## Memo on band gaps of crystals of space group Cm that contain sulfur

I ran PBE calculations in GPAW for 17 crystals of space group Cm that contain sulfur and collected their band gaps in the table below. Before these calculations, all structures had been relaxed with r2SCAN. The mean atomic mass in the table is not a calculated result. It follows directly from the chemical formula.

| crystal | band gap (eV) | mean atomic mass (u) |
|---|---|---|
| Tl3AsSe2S | 0.70 | 125 |
| BiSbTe2S | 0.52 | 124 |
| Hg5SeS4 | 0.00 | 121 |
| Mg3ZnS4 | 2.86 | 33 |
| Cd3HgS4 | 0.70 | 83 |
| Zn5SeS4 | 1.87 | 53 |
| Mg5SeS4 | 3.02 | 33 |
| Mg2SeS | 2.94 | 40 |
| SnPb5Se3S3 | 0.36 | 124 |
| Mg3Zn3Se5S | 1.71 | 58 |
| Mg4TeSeS2 | 1.99 | 46 |
| Cd4TeSeS2 | 0.43 | 90 |
| Mg3ZnSe3S | 2.17 | 51 |
| Mg3ZnSe2S2 | 2.31 | 45 |
| Cd5SeS4 | 0.90 | 77 |
| Li2AsPS6 | 1.44 | 31 |
| ZnCd9Hg2S12 | 0.89 | 78 |

Of all entries, Mg5SeS4 shows the largest band gap (3.02 eV), while Hg5SeS4 shows the smallest band gap (0.00 eV). In general, a larger band gap goes with a lower mean atomic mass in this set, with some exceptions.

An example against the trend: Mg3ZnSe3S has a larger band gap than Li2AsPS6, 2.17 eV compared with 1.44 eV, and still a higher mean atomic mass, 51 u compared with 31 u. Along the series Zn5SeS4 1.87 eV, Cd5SeS4 0.90 eV, Hg5SeS4 0.00 eV, only one element changes, moving down its group, and the band gap falls at every step. The 7 crystals that contain magnesium have a mean band gap of 2.43 eV. For the others the mean is 0.78 eV.